What follows is a set of 7 point defects in crystals that contain copper, with the outward shift of the neighbours, maximum shift of a host atom and defect formation energy of each worked out by calculation with PBEsol in VASP.

```
crystal   crystal structure                                                       defect  mean outward shift of neighbours (Å)  max. shift of a host atom (Å)  defect formation energy (eV)
Al4CuIr                I422                                 Cu vacancy, cell of 23 atoms                                 -0.04                           0.04                         1.120
MgCu4Sn               F-43m                                 Cu vacancy, cell of 23 atoms                                 -0.04                           0.05                         1.185
Al7Cu                  C2/m            Cu-on-Al antisite (site 3 of 4), cell of 32 atoms                                 -0.05                           0.09                        -0.176
InCuSe2               P-4m2                                 Cu vacancy, cell of 31 atoms                                 -0.09                           0.09                         0.448
ScCuSi                P-62m  Cu-on-Si antisite (next to 3 Cu and 6 Sc), cell of 27 atoms                                  0.02                           0.09                         2.072
Ta2Cu3Ag               P3m1                          Ta-on-Ag antisite, cell of 24 atoms                                  0.00                           0.09                         1.167
CrCuS2                  R3m             Cu-on-S antisite (4-fold site), cell of 28 atoms                                  0.08                           0.18                         4.016
```

Of all the crystals here, the Cu-on-S antisite in CrCuS2 has the largest outward shift of the neighbours, at 0.08 Å, and the Cu vacancy in InCuSe2 the smallest outward shift of the neighbours, at -0.09 Å. On the whole, crystals with a larger outward shift of the neighbours also have a higher defect formation energy, though the rule is not strict. The comparison of the Cu-on-Al antisite in Al7Cu with the Cu vacancy in InCuSe2 goes against the trend. With -0.05 Å to -0.09 Å, the Cu-on-Al antisite in Al7Cu has the larger outward shift of the neighbours, but with -0.176 eV to 0.448 eV, its defect formation energy is the lower of the two. The defects are taken to be neutral, and the energies count atoms as exchanged with the elements in their pure form.